**Computed maximum gap near the Fermi level, distance to the site's neighbours and change in volume per atom for point defects in crystals that contain antimony**

For 12 point defects in crystals that contain antimony, we calculated the maximum gap near the Fermi level, distance to the site's neighbours and change in volume per atom with r2SCAN, using the unnamed plane-wave code. The results are collected in the table below.

```
crystal,crystal structure,defect,max. gap near the Fermi level (eV),mean distance to neighbours (Å),change in volume (%)
AuSbTe,C2/c,"Bi-doped, cell of 36 atoms",0.24,3.23,-0.99
AlIn4Sb5,Cm,"Pb-doped, cell of 30 atoms",0.27,2.96,1.76
AlGa2InSb4,Pmm2,6.25% Ge,0.46,2.56,-1.39
InCdSbTe,R3m,"Si-doped, cell of 28 atoms",0.55,2.58,-1.94
ScPtSb,half-Heusler,"Hf-doped, cell of 48 atoms",0.78,2.70,0.12
CaSb2O6,P-31m,2.08% N,2.29,2.07,0.28
Al2In3SbAs4,Cm,"Ge-doped, cell of 30 atoms",0.34,2.54,-0.30
Al6InSb7,R3m,14.3% Si,0.91,2.54,-3.25
GaCdSbS,R3m,"Pb-doped, cell of 28 atoms",0.29,2.85,3.15
Al8SbAs7,C2,7.14% Sn,1.21,2.63,1.80
CuSbS2,Pnma,6.25% I,0.58,2.62,4.04
MgTiNi2Sb2,I-42d,6.25% Te,0.42,2.84,0.12
```

As a rule, though not a strict one, the distance to the site's neighbours decreases as the maximum gap near the Fermi level increases. One departure concerns Hf-doped ScPtSb and Ge-doped Al2In3SbAs4. With 0.78 eV, Hf-doped ScPtSb has a larger maximum gap near the Fermi level than Ge-doped Al2In3SbAs4 with 0.34 eV, but its distance to the site's neighbours is larger: 2.70 Å compared with 2.54 Å. CaSb2O6 with 2.08% N has the largest maximum gap near the Fermi level in the table, at 2.29 eV, and Bi-doped AuSbTe has the smallest maximum gap near the Fermi level, at 0.24 eV.